We calculated the distance to the site's neighbours and substitution energy of 15 point defects in crystals that contain tellurium with r2SCAN+D3(BJ), using VASP, and collect the results here.

| crystal | crystal structure | defect | mean distance to neighbours (Å) | substitution energy (eV) |
|---|---|---|---|---|
| WMoTeS3 | P3m1 | In-doped, cell of 24 atoms | 2.57 | 4.18 |
| TiTe2 | CdI2 type | Sc-doped, cell of 27 atoms | 2.86 | -0.97 |
| In2TeSe | P6_3mc | Cd-doped, cell of 32 atoms | 2.71 | 0.64 |
| Sb2Te2Se | R-3m | Ge-doped, cell of 35 atoms | 2.97 | 0.43 |
| BiSbTe2S | R3m | Cd-doped, cell of 35 atoms | 2.91 | -0.13 |
| MoTeSe | P-6m2 | Sb-doped, cell of 24 atoms | 2.76 | 1.15 |
| Ga2TeSe | P-6m2 | Sb-doped, cell of 32 atoms | 2.60 | 1.36 |
| NbTe2 | C2/m | Ta-doped, cell of 27 atoms | 2.83 | 0.40 |
| Mo2TeSeS2 | P3m1 | Bi-doped, cell of 24 atoms | 2.87 | 1.28 |
| ZnSnTe2 | R3m | In-doped, cell of 28 atoms | 2.80 | 0.49 |
| Sb2Te3 | R-3m | Cd-doped, cell of 35 atoms | 3.06 | -0.42 |
| As2Te3 | R-3m | P-doped, cell of 35 atoms | 2.92 | 0.45 |
| ZrHfTe2Se2 | P-3m1 | Ti-doped, cell of 24 atoms | 2.79 | 0.47 |
| HfTe2 | CdI2 type | Ge-doped, cell of 27 atoms | 2.67 | 2.71 |
| Ga4TeSe2S | P3m1 | Ge-doped, cell of 32 atoms | 2.48 | 1.84 |

Of all the crystals listed, Cd-doped Sb2Te3 has the largest distance to the site's neighbours (3.06 Å) and Ge-doped Ga4TeSe2S the smallest (2.48 Å). In general, crystals with a larger distance to the site's neighbours have a lower substitution energy, although the relation is only approximate. The trend does not hold for Ge-doped Sb2Te2Se and Sc-doped TiTe2. With 2.97 Å against 2.86 Å, Ge-doped Sb2Te2Se has the larger distance to the site's neighbours, and still its substitution energy, at 0.43 eV, is higher than that of Sc-doped TiTe2, at -0.97 eV. Bi-doped Mo2TeSeS2 and Ti-doped ZrHfTe2Se2 also go against the tendency. The distance to the site's neighbours of Bi-doped Mo2TeSeS2 is larger (2.87 Å against 2.79 Å), but its substitution energy (1.28 eV) is higher than that of Ti-doped ZrHfTe2Se2 (0.47 eV). Crystals that contain antimony, 3 in this table, average 2.98 Å in distance to the site's neighbours, while the others average 2.74 Å. A similar distance to the site's neighbours does not mean a similar substitution energy. For Sc-doped TiTe2 and Bi-doped Mo2TeSeS2 the distance to the site's neighbours is 2.86 Å and 2.87 Å, but the substitution energy is -0.97 eV and 1.28 eV.

These are neutral defects, and the energies assume that atoms are exchanged with the pure elements.